The estimated Vickers hardness and band gap of 9 crystals of space group I-4m2 that contain antimony were calculated with PBE, using GPAW, and are collected in the table.

| crystal | estimated Vickers hardness (GPa) | band gap (eV) |
|---|---|---|
| AlIn2Sb3 | 3 | 0.00 |
| Al2InSbAs2 | 5 | 0.54 |
| Ga3SbP2 | 6 | 0.35 |
| AlGa2Sb3 | 4 | 0.20 |
| AlIn2SbAs2 | 4 | 0.00 |
| Ga2InSb3 | 4 | 0.00 |
| In3Sb2P | 3 | 0.00 |
| AlIn2SbP2 | 4 | 0.30 |
| Al2GaSb2As | 5 | 0.37 |

The data show a tendency for the band gap to be larger in crystals whose estimated Vickers hardness is higher. The tendency does not hold for Ga3SbP2 relative to Al2InSbAs2: with 6 GPa against 5 GPa, Ga3SbP2 has the higher estimated Vickers hardness, but its band gap of 0.35 eV is smaller than that of Al2InSbAs2, 0.54 eV.